Density and mean nearest-neighbour distance of crystals of space group I4/mmm that contain tantalum

For this report, 7 crystals of space group I4/mmm that contain tantalum were studied. Their density and mean nearest-neighbour distance, as calculated with PET-OMat-S in UPET, are shown in the table.

```
crystal	density (g/cm³)	mean nearest-neighbour distance (Å)
Ta	16.1	2.8158
Ta2V	13.7	2.7452
Ta4AlCo8Ag3	11.8	2.5341
Ta2Nb2C3	10.9	2.1841
TaNbGe	10.9	2.6768
Ta4Al3Co8Ag	10.8	2.5234
Zr2TaC3	8.9	2.2668
```

Among these crystals, the mean nearest-neighbour distance is largest for Ta (2.8158 Å) and smallest for Ta2Nb2C3 (2.1841 Å). Crystals with a higher density mostly have a larger mean nearest-neighbour distance as well, although this is a tendency and not a strict rule. Ta2Nb2C3 departs from this tendency: its density is higher than that of Ta4Al3Co8Ag (10.9 g/cm³ against 10.8 g/cm³), yet its mean nearest-neighbour distance is smaller (2.1841 Å against 2.5234 Å).